We compute the density and minimum direct gap of 10 crystals of space group Imm2 with PBE, using VASP, and collect the results in the table below.

```
crystal,density (g/cm³),minimum direct gap (eV)
Zn2HgTe3,6.225,0.294
Al2GaSb2As,4.383,0.423
CaZn2TeS2,3.768,0.864
AlInCu2O4,5.651,0.994
Si5Ge,2.820,1.056
Al3Ga2As5,4.181,1.072
ZnCd2S3,4.463,1.230
ScPb2BiO6,8.367,1.528
Na4P3Br3,1.787,1.737
ZrAl2PbO6,6.857,3.189
```

The entries do not reveal a consistent dependence of the density on the minimum direct gap. The density ranges from 1.787 g/cm³ for Na4P3Br3 to 8.367 g/cm³ for ScPb2BiO6. We split the table into the 3 crystals that contain oxygen and the others. Their mean density is 6.958 g/cm³ and 3.947 g/cm³, respectively.